The data set covers 12 crystals that contain oxygen. For each of them the table gives the minimum optical phonon frequency, Poisson's ratio and longitudinal speed of sound, calculated with PET-MAD-S 1.6 in UPET 0.3.1.

\begin{tabular}{lrrr}
\hline
crystal & min. optical phonon at Γ (cm⁻¹) & Poisson's ratio & longitudinal speed of sound (km/s) \\
\hline
Zn4SO7 (F-43m) & -46 & 0.39 & 6.2 \\
ZnCdW2O8 (P2) & 64 & 0.37 & 4.8 \\
IrMoO5 (Pmma) & 70 & 0.37 & 6.2 \\
Cd2Bi2O7 (C2/m) & -72 & 0.35 & 3.7 \\
ScInO3 (P6\_3/mmc) & 72 & 0.33 & 6.8 \\
BiVO4 (Cmmm) & -434 & 0.32 & 5.9 \\
SrNbO3 (cubic perovskite) & 92 & 0.29 & 7.1 \\
AlInO3 (P6\_3/mmc) & 97 & 0.29 & 7.6 \\
WO3 (ReO3 type) & -253 & 0.27 & 7.3 \\
MoTeO6 (P4/mmm) & -360 & 0.25 & 8.8 \\
Sr2VGaO6 (P4/mmm) & -339 & 0.24 & 7.5 \\
Li2ZrWO6 (R3) & 157 & 0.23 & 6.1 \\
\hline
\end{tabular}

I could not find a clear link between the minimum optical phonon frequency and the longitudinal speed of sound in these data. Of all the crystals here, Li2ZrWO6 has the highest minimum optical phonon frequency (157 cm⁻¹) and BiVO4 the lowest minimum optical phonon frequency (-434 cm⁻¹). A note on the phonon frequencies: negative entries stand for imaginary frequencies, and any such entry means that the structure is unstable in this form.